In this section we look at 9 films that contain boron, whose density of states near the Fermi level and work function were calculated with r2SCAN in GPAW and are given in the table below. The crystal structures used here had been relaxed beforehand with PBE.

<table>
<tr><th>crystal</th><th>crystal structure</th><th>film</th><th>DOS within 0.2 eV of the Fermi level (states/eV per atom)</th><th>work function (eV)</th></tr>
<tr><td>Co2MoB4(001)</td><td>Immm</td><td>6.2 Å</td><td>0.580</td><td>5.10</td></tr>
<tr><td>MoB2(11-20)</td><td>R-3m</td><td>9.1 Å</td><td>0.410</td><td>4.88</td></tr>
<tr><td>V2B3(001)</td><td>Cmcm</td><td>8.9 Å</td><td>0.415</td><td>4.73</td></tr>
<tr><td>Be2B(111)</td><td>–</td><td>11 Å, Be at the surface</td><td>0.289</td><td>4.50</td></tr>
<tr><td>WB(001)</td><td>Cmcm</td><td>9.3 Å</td><td>0.567</td><td>4.49</td></tr>
<tr><td>B3SbP2(110)</td><td>–</td><td>10 Å, Sb at the surface</td><td>0.142</td><td>4.03</td></tr>
<tr><td>Ta2Nb3B5(001)</td><td>–</td><td>8 Å, Ta at the surface</td><td>0.247</td><td>3.62</td></tr>
<tr><td>MnBe3B2(111)</td><td>–</td><td>11 Å, Mn at the surface</td><td>0.365</td><td>3.59</td></tr>
<tr><td>YB4(100)</td><td>P4/mbm</td><td>3.5 Å</td><td>0.272</td><td>3.53</td></tr>
</table>

In most cases, a crystal with a larger work function also has a higher density of states near the Fermi level, though this should be read as a tendency rather than a strict rule. The tendency does not hold for MoB2(11-20) and WB(001). With a larger work function (4.88 eV against 4.49 eV), MoB2(11-20) still has a lower density of states near the Fermi level (0.410 states/eV per atom against 0.567 states/eV per atom).